For 10 oxygen interstitials in crystals that contain oxygen we tabulate the maximum shift of a host atom and gap between filled and empty levels. These are computed results, obtained with PBE using VASP 6.6.1.

\begin{tabular}{lrrrr}
\hline
crystal & crystal structure & defect & max. shift of a host atom (Å) & gap between filled and empty levels (eV) \\
\hline
ZnCoO3 & R-3 & O interstitial, cell of 41 atoms & 0.86 & 0.00 \\
SrTi2PbO6 & Pmm2 & O interstitial, cell of 31 atoms & 0.78 & 2.20 \\
Al2O3 & R-3c & O interstitial, cell of 41 atoms & 0.73 & 4.67 \\
GaCuW2O8 & P2 & O interstitial, cell of 25 atoms & 0.69 & 0.07 \\
BeO & wurtzite & O interstitial, +2.4\% biaxial strain in the (0001) plane, cell of 37 atoms & 0.69 & 5.70 \\
GeO2 & P4\_2/mnm & O interstitial, −2\% biaxial strain in the (001) plane, cell of 25 atoms & 0.60 & 1.50 \\
Al3NO3 & R-3m & O interstitial, cell of 29 atoms & 0.58 & 2.43 \\
Mg2Zr3O8 & P6\_3mc & O interstitial, cell of 27 atoms & 0.43 & 3.50 \\
NaNiO2 & C2/m & O interstitial, cell of 37 atoms & 0.39 & 0.00 \\
Cu2O & Pn-3m & O interstitial, cell of 25 atoms & 0.38 & 0.00 \\
\hline
\end{tabular}

In this table there is no clear relation between the maximum shift of a host atom and the gap between filled and empty levels. The maximum shift of a host atom ranges from 0.38 Å for the O interstitial in Cu2O up to 0.86 Å for the O interstitial in ZnCoO3.